The table lists 6 crystals with the fcc structure. For each, it gives the shear modulus and Drude plasma energy. All values were calculated with r2SCAN in VASP.

```
crystal  shear modulus (GPa)  Drude plasma energy (eV)
Pb                     11.54                     9.493
Ti                     39.94                     5.656
Li                      5.24                     6.899
Tc                    141.93                    10.596
La                     10.34                     5.437
Ir                    238.22                    10.687
```

A higher shear modulus mostly goes with a higher Drude plasma energy. The link is not strict. Not every pair fits. Ti has the higher shear modulus, 39.94 GPa compared with 11.54 GPa for Pb. Its Drude plasma energy, 5.656 eV, is lower than the 9.493 eV of Pb. The top value of the shear modulus belongs to Ir: 238.22 GPa. The bottom value belongs to Li: 5.24 GPa.